Computed mean nearest-neighbour distance, formation energy and effective hole mass for a set of crystals of space group Amm2

For 6 crystals of space group Amm2, the table gives the mean nearest-neighbour distance, formation energy and effective hole mass as calculated with r2SCAN. The calculations were run in VASP. The mean atomic mass in the table is not a result of the calculations. It follows directly from the chemical formula.

| crystal | mean nearest-neighbour distance (Å) | mean atomic mass (u) | formation energy (eV/atom) | hole mass (mₑ) |
|---|---|---|---|---|
| MgZn3O4 | 1.944 | 35.56 | -1.95 | 0.74 |
| KScSn2O6 | 2.094 | 41.75 | -2.20 | 1.58 |
| Al8As5P3 | 2.405 | 42.71 | -0.67 | 0.33 |
| MgZn2CdS4 | 2.382 | 49.46 | -1.09 | 0.48 |
| Ga8As5P3 | 2.397 | 64.08 | -0.48 | 0.18 |
| In8As5P3 | 2.592 | 86.63 | -0.38 | 0.08 |

Of the crystals in the table, KScSn2O6 has the largest effective hole mass, at 1.58 mₑ, and In8As5P3 has the smallest, at 0.08 mₑ. Ranking the crystals by formation energy gives precisely the opposite order to ranking them by effective hole mass. The series Al8As5P3 0.33 mₑ, Ga8As5P3 0.18 mₑ, In8As5P3 0.08 mₑ differs only in one element, taken further down the same group each time. Along it, the effective hole mass decreases at every step. The 3 crystals that contain phosphorus have a mean effective hole mass of 0.20 mₑ, against 0.93 mₑ for the rest.